Calculated Debye temperature and density of crystals of three elements

What follows is a table of 9 crystals of three elements with their Debye temperature and density, each value calculated with PBE+D3 in SIESTA.

| crystal | elastic Debye temperature (K) | density (g/cm³) |
|---|---|---|
| Ga2CdTe4 (I-4) | 174.5 | 5.56 |
| Cd2HgTe3 (P3m1) | 132.5 | 6.28 |
| RbCaF3 (cubic perovskite) | 378.2 | 3.32 |
| B2PN (Cm) | 964.1 | 2.82 |
| Ga2AsP (P-4m2) | 365.1 | 4.59 |
| Ga4AsP3 (P-43m) | 402.2 | 4.31 |
| ZnSnAs2 (I-42d) | 273.9 | 5.39 |
| GaAlSb2 (P-4m2) | 273.0 | 4.74 |
| Ga2CdSe4 (I-4) | 213.7 | 5.16 |

Of all the crystals in the table, B2PN has the highest Debye temperature, at 964.1 K, while Cd2HgTe3 has the lowest, at 132.5 K. The Debye temperature tends to move opposite to the density, in the sense that crystals whose density is higher mostly have a lower Debye temperature.

Ga4AsP3 and RbCaF3 go against the trend. With a density of 4.31 g/cm³, Ga4AsP3 lies above RbCaF3 at 3.32 g/cm³, while its Debye temperature is higher, at 402.2 K against 378.2 K. Averaged over the 3 crystals that contain phosphorus, the Debye temperature is 577.1 K, compared with 241.0 K for the rest.